### Net spin moment per atom and formation energy of crystals of space group C2/m

For 8 crystals of space group C2/m, the table gives the net spin moment per atom and formation energy. These are calculated values, obtained with PBE in VASP.

```
crystal     net moment per atom (μB)  formation energy (eV/atom)
Nb4V2BC4                         0.0                      -0.490
CoW2AsP2                         0.0                      -0.243
ScV5Ge5                          0.0                      -0.423
NiW2BP2                          0.0                      -0.232
CrW3Mo2N6                        0.2                      -0.316
Li3Co2SbO6                       0.5                      -1.466
Ga10Fe9Au2                       0.9                      -0.142
Cr3S4                            1.4                      -0.658
```

Knowing the net spin moment per atom of a crystal in this table tells us little about its formation energy. Splitting the table in two, we find a mean net spin moment per atom of 0.1 μB for the 3 crystals that contain tungsten and of 0.6 μB for the rest.